Calculated density and volume per atom for 12 crystals that contain selenium. Method: PBEsol. Code: VASP.

| crystal | structure | density (g/cm³) | volume per atom (Å³) |
|---|---|---|---|
| Mg5SeS4 | C2/m | 3.05 | 17.917 |
| CaMg3Se4 | Pm-3m | 4.11 | 21.679 |
| TiSeS | Cm | 4.43 | 19.836 |
| MnCdSe2 | Cm | 5.23 | 25.840 |
| MgZn2Se2S | P3m1 | 5.28 | 18.080 |
| GeSnSeS | Cm | 5.35 | 23.484 |
| Ca3NiReSe7 | I4mm | 5.58 | 22.745 |
| TaNbSe5 | C2/m | 5.75 | 27.603 |
| Cd2TeSe | Ima2 | 5.75 | 31.156 |
| Ge2Sb2Te3SeS | Cm | 5.80 | 28.086 |
| Ge2SnSe3 | I4/mmm | 5.96 | 23.250 |
| Hg5PbSe4S2 | Cm | 7.68 | 28.636 |

Where the volume per atom is larger, the density is mostly higher as well. Not all pairs follow. For MnCdSe2, volume per atom is 25.840 Å³ and density is 5.23 g/cm³. For Ca3NiReSe7, volume per atom is 22.745 Å³ and density is 5.58 g/cm³. So the larger volume per atom comes with the lower density here. Density follows from two numbers. One is the mean atomic mass in u. The other is the volume per atom in Å³. Mass over volume, times 1.6605, gives g/cm³. These calculations do not show whether all of these crystals can be made. Some exist only on paper.